Listed here are 15 crystals that contain sodium together with their shear modulus and band gap, each calculated with LDA in VASP.

| crystal | shear modulus (GPa) | band gap (eV) |
|---|---|---|
| Na3ICl2 (P-6m2) | 10 | 2.27 |
| Na5Li3Te4 (P-43m) | 12 | 2.39 |
| Na2Se (antifluorite) | 17 | 2.05 |
| NaNO3 (R-3c) | 17 | 3.00 |
| NaCdP (P6_3mc) | 18 | 0.16 |
| NaLi3O2 (Pn-3m) | 20 | 4.17 |
| Na2S (antifluorite) | 20 | 2.50 |
| Na2PdC2 (P-3m1) | 23 | 0.66 |
| Cs2NaScF6 (Fm-3m) | 27 | 7.06 |
| NaInF4 (R-3m) | 33 | 4.20 |
| NaLi3H4 (Pm-3m) | 37 | 3.13 |
| NaInO (P4/mmm) | 43 | 0.00 |
| NaTaSO2 (P4/mmm) | 91 | 1.26 |
| NaLiTa2O6 (Cmmm) | 115 | 2.27 |
| NaTaO3 (cubic perovskite) | 119 | 2.21 |

- The table does not suggest any clear connection between the shear modulus and the band gap.
- The highest shear modulus in the table belongs to NaTaO3, at 119 GPa. The lowest belongs to Na3ICl2, at 10 GPa.
- Averaged over the 3 crystals that contain tantalum, the shear modulus is 108 GPa. For the others the average is 23 GPa.